I calculated the maximum zone-centre phonon frequency without LO shift and mean nearest-neighbour distance of 11 crystals of the CsCl type with PBE, using VASP, and the values are collected in the table below.

```
crystal,"max. phonon at Γ, no LO shift (cm⁻¹)",mean nearest-neighbour distance (Å)
NiGe,133.4,2.578
ZrPt,116.7,2.905
GaIr,167.4,2.648
AgW,154.0,2.786
BeNi,479.7,2.262
BeCo,522.5,2.244
InIr,151.7,2.820
HfSb,126.4,3.070
NiPd,207.5,2.585
AlIr,279.6,2.612
ZnNi,234.8,2.507
```

Where the maximum zone-centre phonon frequency without LO shift is higher, the mean nearest-neighbour distance is mostly smaller. I'd point out GaIr and NiGe as a counterexample. GaIr has a maximum zone-centre phonon frequency without LO shift of 167.4 cm⁻¹ and NiGe one of 133.4 cm⁻¹, while their mean nearest-neighbour distances are 2.648 Å and 2.578 Å, so the mean nearest-neighbour distance of GaIr is larger. The series AlIr 2.612 Å, GaIr 2.648 Å, InIr 2.820 Å shows the mean nearest-neighbour distance growing steadily as the element moves down the group. HfSb comes out on top in mean nearest-neighbour distance at 3.070 Å, while BeCo sits at the bottom with 2.244 Å.